Here we look at 12 crystals of space group P-43m that contain selenium. The table shows their elastic constant C11, elastic constant C12 and mean nearest-neighbour distance. We calculated these values with MACE-MPA-0, using MACE 0.3.16.

```
crystal     C11 (GPa)  C12 (GPa)  mean nearest-neighbour distance (Å)
Cu3AsSe4        65.98      46.24                                2.425
NaHfCu3Se4      68.36      28.70                                2.543
K4SeS4          31.78       9.61                                2.755
Rb4ZrSe4        28.96       8.62                                2.990
Rb4SeS4         26.47       6.93                                2.821
Rb4TiSe4        28.76       6.86                                2.882
NaLi3TiSe4      43.78      13.51                                2.528
Rb4HfSe4        29.13       8.19                                2.975
Zr3TiSe8       122.15      56.32                                2.609
Zn4TeSe3        72.01      43.05                                2.528
Zn4SeS3         89.49      55.94                                2.382
Mg4TeSe3        59.83      38.67                                2.635
```

The mean nearest-neighbour distance is largest for Rb4ZrSe4. Its value is 2.990 Å. The mean nearest-neighbour distance is smallest for Zn4SeS3. Its value is 2.382 Å. A pattern appears when we sort by mean nearest-neighbour distance. As the mean nearest-neighbour distance becomes larger, the elastic constant C12 mostly becomes lower. Some crystals may break the pattern. Not every crystal follows this trend. Compare Zr3TiSe8 with NaLi3TiSe4. Zr3TiSe8 has the larger mean nearest-neighbour distance of the two, 2.609 Å against 2.528 Å. Yet its elastic constant C12 is higher, 56.32 GPa against 13.51 GPa. Rb4ZrSe4 and Rb4SeS4 give a further exception. Look first at the mean nearest-neighbour distance. Rb4ZrSe4 has 2.990 Å, and Rb4SeS4 has 2.821 Å. Now look at the elastic constant C12. Rb4ZrSe4 has 8.62 GPa, and Rb4SeS4 has 6.93 GPa. So the elastic constant C12 of Rb4ZrSe4 is higher, even though its mean nearest-neighbour distance is larger.